This file holds densities of states at the Fermi level for 7 crystals of four elements. The values come from PBE calculations run in SIESTA. The crystal structures were relaxed with PBEsol before these calculations. The mean atomic mass is not a calculated result. It follows from the formula.

```
crystal      structure  mean atomic mass (u)  DOS at the Fermi level (states/eV per atom)
Ba2VAsO6          Amm2                    50                                        0.267
TiTaVC3           P3m1                    53                                        0.327
TaNbVC3           P3m1                    60                                        0.397
TaVMoC3           P3m1                    61                                        0.518
GaInAsN     I2_12_12_1                    68                                        0.007
TaVWC3            P3m1                    75                                        0.473
NiPt2IrSi4          Pm                    94                                        0.245
```

In this table, the mean atomic mass says little about the density of states at the Fermi level. 4 crystals in the table contain tantalum. Their mean density of states at the Fermi level is 0.429 states/eV per atom, against 0.173 states/eV per atom for the rest.